**Effective electron mass and band gap of crystals of four elements**

Calculations with PBEsol in Quantum ESPRESSO 7.5 gave the effective electron mass and band gap of 6 crystals of four elements. The table below shows the results. The mean atomic mass comes from the formula alone, not from the calculations.

| crystal | electron mass (mₑ) | band gap (eV) | mean atomic mass (u) |
|---|---|---|---|
| MgZnAl4Se8 (F-43m) | 0.2 | 1.587 | 59.24 |
| Y2Sc2GaN5 (Cm) | 0.3 | 0.633 | 40.75 |
| LaNbPb2O6 (Pmm2) | 0.4 | 1.805 | 74.22 |
| Mg4Pb4SeS7 (Cm) | 0.6 | 1.278 | 76.84 |
| CaLiAgS2 (I-4m2) | 0.2 | 0.665 | 43.80 |
| ScAuSn2O6 (Pmm2) | 0.3 | 0.572 | 57.53 |

Of the crystals in the table, LaNbPb2O6 has the largest band gap, at 1.805 eV. ScAuSn2O6 has the smallest, at 0.572 eV. Crystals with a higher mean atomic mass mostly have a larger band gap as well. Mg4Pb4SeS7 goes against this tendency when set beside MgZnAl4Se8. Its mean atomic mass is higher (76.84 u against 59.24 u). Its band gap is smaller (1.278 eV against 1.587 eV). Band gaps calculated with PBEsol are usually smaller than measured ones.